MS-B86bl calculations in VASP 6.6.1 gave the formation energy and mean nearest-neighbour distance listed here for 12 crystals that contain titanium. The mean atomic mass is not a calculated result but follows from the formula.

| crystal | formation energy (eV/atom) | mean atomic mass (u) | mean nearest-neighbour distance (Å) |
|---|---|---|---|
| CaTiO3 (R-3) | -3.041 | 27 | 1.992 |
| SrCaTi2O6 (R3) | -3.008 | 32 | 2.013 |
| SrTiO3 (R-3) | -2.976 | 37 | 2.031 |
| Ba2TiNbO6 (Fm-3m) | -2.916 | 51 | 2.203 |
| Ba2TiSnO6 (Fm-3m) | -2.590 | 54 | 2.187 |
| Ti3SnO8 (Immm) | -2.586 | 33 | 1.977 |
| TiSnO4 (I4_1md) | -2.217 | 38 | 1.987 |
| TiTaSi2 (Pmc2_1) | -0.560 | 71 | 2.486 |
| TiTaSi2 (P2_1/m) | -0.551 | 71 | 2.486 |
| TiIr7 (Fm-3m) | -0.391 | 174 | 2.707 |
| TiPd7 (Fm-3m) | -0.345 | 99 | 2.753 |
| Ti2TaMo3 (P4/mmm) | -0.063 | 94 | 2.746 |

The formation energy is highest for Ti2TaMo3, at -0.063 eV/atom, and lowest for CaTiO3, at -3.041 eV/atom. Broadly, mean atomic mass and formation energy rise together, so a higher mean atomic mass usually means a higher formation energy. The trend fails for Ba2TiNbO6 against Ti3SnO8. With the higher mean atomic mass (51 u against 33 u), Ba2TiNbO6 has the lower formation energy (-2.916 eV/atom against -2.586 eV/atom). The 7 crystals that contain oxygen average -2.762 eV/atom in formation energy, the others -0.382 eV/atom.